The substitution energy and density of states near the Fermi level in this table came from r2SCAN calculations run in VASP 6.6.1, one for each of the 13 phosphorus-doped crystals that contain nitrogen.

```
crystal	crystal structure	defect	substitution energy (eV)	DOS within 0.4 eV of the Fermi level (states/eV per atom)
ZrHfCN	R3m	P-doped, cell of 28 atoms	1.38	0.234
Nb4N5	I4/m	P-doped, cell of 36 atoms	3.14	0.240
TaMoN	P4/nmm	P-doped, cell of 24 atoms	3.60	0.264
NbMo3C2N2	P3m1	P-doped, cell of 32 atoms	0.30	0.293
Ti2CN	I4_1/amd	P-doped, cell of 32 atoms	3.84	0.298
ZrTiCN	R3m	P-doped, cell of 28 atoms	1.13	0.303
ZrTi2CN2	I4mm	P-doped, cell of 30 atoms	4.47	0.331
Ti5C2N3	C2/m	P-doped, cell of 30 atoms	2.07	0.341
TiTaCN	R3m	P-doped, cell of 28 atoms	2.37	0.349
HfMoCN	P3m1	P-doped, cell of 36 atoms	2.37	0.360
Ti6CN5	C2/m	P-doped, cell of 24 atoms	4.13	0.403
Ti3CrN4	P4/mmm	P-doped, cell of 32 atoms	4.29	0.428
TaNbCN	P3m1	P-doped, cell of 36 atoms	0.47	0.493
```

The densities of states near the Fermi level and substitution energies in the table did not line up in any clear way. Among the 3 crystals that contain niobium, the average substitution energy was 1.30 eV, against 2.96 eV among all the others. For substitution energy, the range ran from 0.30 eV for P-doped NbMo3C2N2 up to 4.47 eV for P-doped ZrTi2CN2. For P-doped Ti2CN and P-doped ZrTiCN the density of states near the Fermi level was practically the same (0.298 states/eV per atom and 0.303 states/eV per atom), while the substitution energy was not, with 3.84 eV for P-doped Ti2CN and 1.13 eV for P-doped ZrTiCN. The defect energies were for neutral defects, with atoms exchanged with the pure elements.